Computed maximum zone-centre phonon frequency without LO shift, volume per atom and minimum optical phonon frequency for crystals of space group Fm-3m

For 7 crystals of space group Fm-3m, the maximum zone-centre phonon frequency without LO shift, volume per atom and minimum optical phonon frequency were obtained from PET-OMat-S calculations in UPET and are collected in the following table.

```
crystal	max. phonon at Γ, no LO shift (cm⁻¹)	volume per atom (Å³)	min. optical phonon at Γ (cm⁻¹)
Y2TiAlO6	819.4	11.0	-264.31
CoGe2TeO6	744.4	12.3	-251.76
Fe3Sn	240.6	13.6	163.35
CaSc2GeO6	754.3	13.6	-232.48
HfNiF6	670.7	16.2	18.65
La2TiAlSe6	317.4	24.4	-104.93
Ca3Mg	175.5	35.6	115.40
```

Of all entries, Y2TiAlO6 shows the highest maximum zone-centre phonon frequency without LO shift (819.4 cm⁻¹) and Ca3Mg the lowest (175.5 cm⁻¹). A tendency for the minimum optical phonon frequency to be lower in crystals whose maximum zone-centre phonon frequency without LO shift is higher can be seen in the table. This tendency does not hold for Fe3Sn and Ca3Mg. Although Fe3Sn has the higher maximum zone-centre phonon frequency without LO shift of the two (240.6 cm⁻¹ against 175.5 cm⁻¹), its minimum optical phonon frequency, 163.35 cm⁻¹, is higher than that of Ca3Mg, 115.40 cm⁻¹. A mean maximum zone-centre phonon frequency without LO shift of 772.7 cm⁻¹ is obtained for the 3 crystals that contain oxygen, and one of 351.1 cm⁻¹ for the remaining crystals. As is conventional, imaginary phonon frequencies are reported as negative numbers in the table. A structure for which such a frequency is found is not stable in this form.